We calculate the density and volume per atom of 16 crystals of space group Pm-3m with RPBE, using VASP, and collect the results in the table below. The mean atomic mass is not a result of the calculations. It follows directly from the formula.

| crystal | mean atomic mass (u) | density (g/cm³) | volume per atom (Å³) |
|---|---|---|---|
| Cs | 132.9 | 1.5 | 143.8 |
| Ca | 40.1 | 1.4 | 47.1 |
| Tl | 204.4 | 9.2 | 37.1 |
| Bi | 209.0 | 9.6 | 36.2 |
| In | 114.8 | 6.1 | 31.0 |
| Ga | 69.7 | 5.5 | 21.1 |
| Ta | 180.9 | 14.3 | 21.0 |
| As | 74.9 | 6.0 | 20.7 |
| W | 183.8 | 16.4 | 18.6 |
| Ir | 192.2 | 18.5 | 17.3 |
| Os | 190.2 | 18.7 | 16.9 |
| Pd3PbC | 107.7 | 11.0 | 16.2 |
| Ru | 101.1 | 10.4 | 16.1 |
| V | 50.9 | 5.6 | 15.1 |
| P | 31.0 | 3.5 | 14.7 |
| Ni | 58.7 | 7.5 | 13.0 |

- You can see a tendency for the density to be higher where the mean atomic mass is higher.
- Compare Cs and Ni: the mean atomic mass is 132.9 u for Cs and 58.7 u for Ni, while the density is 1.5 g/cm³ and 7.5 g/cm³. So Cs has the higher mean atomic mass but a lower density.
- Why is Cs less dense than Ni when its atoms weigh more? Its atoms occupy 143.8 Å³ each, while those of Ni occupy 13.0 Å³, and this more than makes up for the extra mass.

The densities here are likely slightly too low, since RPBE usually gives volumes slightly above experiment.